Outward shift of the neighbours and maximum shift of a host atom of point defects in crystals that contain tellurium

The following table collects calculated outward shift of the neighbours and maximum shift of a host atom for 12 point defects in crystals that contain tellurium. We obtain them with PBE+D3(BJ) in CP2K 2026.2.

| crystal | crystal structure | defect | mean outward shift of neighbours (Å) | max. shift of a host atom (Å) |
|---|---|---|---|---|
| AlInHgTe4 | I-4 | Te-on-In antisite, cell of 35 atoms | 0.205 | 0.284 |
| GeSb2Te2S2 | – | Te-on-S antisite (3-fold site), sheet, cell of 28 atoms | 0.116 | 0.358 |
| BiTeCl | P6_3mc | Te-on-Bi antisite, cell of 24 atoms | 0.069 | 0.184 |
| Cs3TeF | Pm-3m | Te vacancy, cell of 34 atoms | 0.068 | 0.085 |
| BiSb3Te5Se | R3m | Te-on-Sb antisite (site 2 of 3), cell of 30 atoms | 0.026 | 0.144 |
| ZnCd2HgTe4 | I-4 | Hg-on-Cd antisite (site 1 of 2), cell of 40 atoms | 0.016 | 0.018 |
| In2CdTe4 | I-4 | In-on-Cd antisite, cell of 35 atoms | 0.012 | 0.045 |
| LiSbTe2 | R-3m | Sb-on-Te antisite, −1% biaxial strain in the (0001) plane, cell of 28 atoms | 0.000 | 0.115 |
| BiSb3Te4S2 | R3m | S vacancy (next to 3 Sb), cell of 29 atoms | -0.091 | 0.120 |
| Sb2Te2Se | R3m | Se vacancy, cell of 34 atoms | -0.093 | 0.098 |
| Na2Li2TeSe | R3m | Te vacancy, cell of 23 atoms | -0.093 | 0.650 |
| Sb4Te3Se3 | P2/m | Te vacancy (3-fold site), cell of 29 atoms | -0.150 | 0.397 |

The smallest maximum shift of a host atom belongs to the Hg-on-Cd antisite in ZnCd2HgTe4 (0.018 Å), the largest maximum shift of a host atom to the Te vacancy in Na2Li2TeSe (0.650 Å). The outward shift of the neighbours does not follow the maximum shift of a host atom in any clear way here. The 4 crystals that contain selenium have a mean maximum shift of a host atom of 0.322 Å, the others a mean of 0.151 Å.